### Crystals of three elements: calculated net spin moments per atom

The net spin moments per atom in this table belong to 11 crystals of three elements and result from calculations with PBEsol in FLEUR MaX-R8.1. Before these calculations, another method, r2SCAN, relaxed the structures. You do not need a calculation for the mean atomic mass, since the formula already gives it.

| crystal | structure | net moment per atom (μB) | mean atomic mass (u) |
|---|---|---|---|
| Ga4Co3Ir | Im-3m | 0.1 | 81.0 |
| VCo6Ge6 | P6/mmm | 0.1 | 64.6 |
| MnAlFe2 | Heusler | 0.5 | 48.4 |
| TiMnO3 | R3c | 1.0 | 30.2 |
| MnGaPd2 | Heusler | 1.0 | 84.4 |
| Cr2CoO4 | spinel | 1.3 | 32.4 |
| Mn3CdGe2 | P6/mmm | 1.3 | 70.4 |
| FeCo2Ge | Heusler | 1.4 | 61.6 |
| MnPtSn | P4_2/mmc | 1.4 | 122.9 |
| MnPtAs | P4_2/mmc | 1.5 | 108.3 |
| MnCr2S4 | spinel | 1.6 | 41.0 |

The net spin moment per atom and the mean atomic mass show no clear relation in this table.